Table of band gap and electron affinity for films that contain oxygen

The table contains 11 films that contain oxygen. For each crystal it shows the band gap and electron affinity, calculated with r2SCAN in the unnamed plane-wave code.

| crystal | crystal structure | film | band gap (eV) | electron affinity (eV) |
|---|---|---|---|---|
| Al2SiGeO7(010) | Cm | 11.8 Å | 3.665 | 3.7 |
| MgZn2O3(010) | Imm2 | 4.9 Å | 2.313 | 3.7 |
| ScAlMgO4(11-20) | R3m | 4.9 Å | 3.979 | 1.7 |
| CO2(100) | P4_12_12 | 8.0 Å | 5.564 | 3.1 |
| CdSnO3(11-20) | R3c | 11.1 Å | 1.250 | 5.5 |
| NaTaO3(11-20) | R3c | 8.2 Å | 3.396 | 3.4 |
| BaZrO3(100) | I4/mcm | 6.0 Å | 4.077 | 0.9 |
| MgNiO3(0001) | R-3 | 18.0 Å | 1.149 | 6.5 |
| Cd2SiO4(010) | Pbam | 14.6 Å | 1.107 | 4.2 |
| BeO(110) | P4_2/mnm | 8.2 Å | 6.025 | 1.4 |
| Ta2O5(010) | Pmmn | 13.1 Å | 1.551 | 4.3 |

- Among these crystals, the electron affinity ranges from 0.9 eV for BaZrO3(100) to 6.5 eV for MgNiO3(0001).
- In general, the electron affinity is smaller where the band gap is larger, although there are exceptions.
- CdSnO3(11-20) and Cd2SiO4(010) do not follow this tendency. CdSnO3(11-20) has the larger band gap (1.250 eV against 1.107 eV), but its electron affinity is larger (5.5 eV against 4.2 eV).